This report covers 9 films that contain magnesium. Their ionisation energy, band gap and electron affinity were obtained from PBE calculations carried out in CP2K and are given in the following table. All calculations start from structures that had previously been relaxed with r2SCAN.

```
crystal,crystal structure,film,ionisation energy (eV),band gap (eV),electron affinity (eV)
MgC2(001),I4/mmm,8.4 Å,7.0,2.72,4.2
LiMgAs(110),half-Heusler,11.0 Å,4.7,1.42,3.3
MgCdHg3S5(100),Imm2,4.1 Å,5.8,1.61,4.1
KMgBi(100),P4/nmm,9.7 Å,3.4,0.51,2.9
MgCdS2(11-20),R-3m,15.2 Å,5.2,0.83,4.4
CaMg2Sb2(10-11),P-3m1,14.2 Å,5.0,1.06,3.9
MgTi2O5(001),Cmcm,15.0 Å,6.1,2.19,4.0
MgSiN2(11-20),R-3m,7.1 Å,4.3,1.36,2.9
MgCd2S3(010),Imm2,18.4 Å,6.3,1.91,4.4
```

In general, the larger the electron affinity, the higher the ionisation energy, with some exceptions. MgCdS2(11-20) and MgTi2O5(001) form an exception: the larger electron affinity belongs to MgCdS2(11-20) (4.4 eV, compared with 4.0 eV), whereas its ionisation energy (5.2 eV) is lower than that of MgTi2O5(001) (6.1 eV). For the 3 entries that contain sulfur, the mean electron affinity amounts to 4.3 eV, as against 3.5 eV for the remainder.